We calculated the minimum optical phonon frequency and minimum direct gap of 9 crystals that contain aluminium. The method was AM05, and the program was SIESTA. The results are in the table.

```
crystal,structure,min. optical phonon at Γ (cm⁻¹),minimum direct gap (eV)
Sc2AlN3,P-3m1,187.13,1.763
NbAlO4,Pnc2,142.19,3.196
LiAl5S8,F-43m,120.62,2.113
Al2SbP,P-4m2,95.21,0.621
AlAs,Pa-3,83.42,0.301
Al5AuS8,F-43m,68.86,1.171
AlIn2P3,Imm2,68.63,1.437
AlIn2As3,Imm2,55.56,0.404
AlGaAu2S4,I-4,-29.46,0.538
```

- The largest minimum direct gap belonged to NbAlO4. It came to 3.196 eV. The smallest belonged to AlAs, at 0.301 eV.
- We saw a tendency in the table. Where the minimum direct gap was larger, the minimum optical phonon frequency was mostly higher too.
- AlIn2P3 went against this. Its minimum direct gap was larger than that of Al2SbP (1.437 eV against 0.621 eV). Yet its minimum optical phonon frequency was lower: 68.63 cm⁻¹ against 95.21 cm⁻¹.
- Another case went against the trend. We compared AlGaAu2S4 with AlAs. The minimum direct gap was larger for AlGaAu2S4 (0.538 eV against 0.301 eV). The minimum optical phonon frequency of AlGaAu2S4 was lower than that of AlAs, though (−29.46 cm⁻¹ against 83.42 cm⁻¹).

A negative phonon frequency in the table was not a real negative value. It stood for an imaginary frequency. Imaginary frequencies indicated that the structure was unstable in this form.